**Fermi velocity and minimum optical phonon frequency computed for crystals of space group I4/mmm**

The following table reports the Fermi velocity and minimum optical phonon frequency of 19 crystals of space group I4/mmm. All values were computed at the PBEsol level with GPAW 26.7.0.

| crystal | mean Fermi velocity (×10⁵ m/s) | min. optical phonon at Γ (cm⁻¹) |
|---|---|---|
| NaGa2 | 9.7 | 82.4 |
| TaNi2 | 4.2 | 178.9 |
| Zr2Au | 4.3 | 93.5 |
| MgIn2 | 11.1 | 54.0 |
| TaAl3 | 3.5 | 162.2 |
| AlRh2 | 2.9 | 121.0 |
| In2Se | 5.8 | 64.7 |
| In3Sn | 12.1 | 47.6 |
| Nb2V | 4.0 | 174.1 |
| Ti2Pd | 4.2 | 159.2 |
| ScAu2 | 5.8 | 99.8 |
| WGe2 | 4.6 | 172.2 |
| ScCu2 | 5.0 | 162.6 |
| ZrTa2 | 3.7 | 139.6 |
| AlCd2 | 12.3 | 89.6 |
| NaSn2 | 8.3 | 99.3 |
| NaIn2 | 9.2 | 60.8 |
| Ga3W | 3.5 | 109.0 |
| PdIr2 | 4.2 | 128.2 |

For most of the crystals, a higher minimum optical phonon frequency goes together with a lower Fermi velocity. Not all crystals follow this pattern. The minimum optical phonon frequency is higher for WGe2 (172.2 cm⁻¹) than for Ga3W (109.0 cm⁻¹), whereas the Fermi velocity of WGe2 (4.6 ×10⁵ m/s) is higher than that of Ga3W (3.5 ×10⁵ m/s). Among the crystals considered, AlCd2 has the highest Fermi velocity (12.3 ×10⁵ m/s) and AlRh2 the lowest (2.9 ×10⁵ m/s).